Each row gives the calculated density, shear modulus, elastic constant C44 and longitudinal speed of sound for one of 13 crystals that contain phosphorus. The calculations used PET-MAD-S 1.6, run in UPET 0.3.1.

```
crystal       structure  density (g/cm³)  shear modulus (GPa)  C44 (GPa)  longitudinal speed of sound (km/s)
TiWPC               R3m            8.988                111.2     125.83                               6.318
Al3As2P           I-4m2            3.277                 42.2      55.10                               6.231
Al4SbP3           P-43m            2.964                 40.8      53.01                               6.437
YP            rock salt            4.325                 59.8      45.05                               6.097
AlIn5P6           P-4m2            4.395                 32.5      43.90                               5.003
Ca3Ag3As2P        P-62m            5.520                 39.8      41.79                               4.609
InP         zinc blende            4.706                 29.9      41.07                               4.707
AlIn4P5             R3m            4.321                 32.6      28.58                               5.062
BaRh2AsP           I4mm            7.198                 39.5      27.14                               4.215
Cu2AgPSe4         I-42m            5.540                 20.9      25.80                               4.000
In4Sb2PN            R3m            5.721                 18.3      19.07                               3.727
Na2Mg2SbP          P4mm            2.831                 13.6       5.14                               3.892
Rb4ZnP2            R-3m            2.907                  6.7       4.74                               2.944
```

The highest longitudinal speed of sound in the table belongs to Al4SbP3 (6.437 km/s), the lowest to Rb4ZnP2 (2.944 km/s). Where the elastic constant C44 is higher, the longitudinal speed of sound is mostly higher too. The trend does not hold for Ca3Ag3As2P against AlIn4P5. Although Ca3Ag3As2P has a higher elastic constant C44, 41.79 GPa compared with 28.58 GPa, its longitudinal speed of sound of 4.609 km/s is lower than the 5.062 km/s of AlIn4P5. Averaged over the 4 crystals that contain aluminium, the longitudinal speed of sound is 5.683 km/s. The remaining crystals average 4.501 km/s.